For this table we calculated the substitution energy and distance to the site's neighbours of 9 point defects in crystals that contain tungsten, using PET-OMAD-S as implemented in UPET.

| crystal | crystal structure | defect | substitution energy (eV) | mean distance to neighbours (Å) |
|---|---|---|---|---|
| W3MoO12 | Pmm2 | Ta-doped, cell of 32 atoms | −0.93 | 1.93 |
| HfWO5 | Pmma | Nb-doped, cell of 28 atoms | −0.29 | 1.96 |
| WO3 | P4/ncc | Ta-doped, cell of 32 atoms | −0.90 | 1.98 |
| NbWMoC3 | P3m1 | B-doped, cell of 24 atoms | 0.61 | 2.24 |
| W2B | I4/mcm | Al-doped, cell of 24 atoms | 1.97 | 2.46 |
| WSe2 | – | As-doped, sheet, cell of 36 atoms | 1.03 | 2.56 |
| Al5CuW2 | P4/mmm | Ge-doped, cell of 32 atoms | 0.41 | 2.75 |
| NbWMo | P3m1 | Ti-doped, cell of 27 atoms | −0.20 | 2.75 |
| TaNb2Ru2W | P4mm | Bi-doped, cell of 24 atoms | 2.86 | 2.84 |

The distance to the site's neighbours spans from 1.93 Å for Ta-doped W3MoO12 up to 2.84 Å for Bi-doped TaNb2Ru2W. There is a general trend in the table for the distance to the site's neighbours to be larger where the substitution energy is higher. The trend does not hold for Al-doped W2B and Ge-doped Al5CuW2. Al-doped W2B has a higher substitution energy than Ge-doped Al5CuW2 (1.97 eV and 0.41 eV). Its distance to the site's neighbours of 2.46 Å is still smaller than the 2.75 Å of Ge-doped Al5CuW2. For the defect energies, the defects are neutral and atoms are taken from or returned to the pure elements.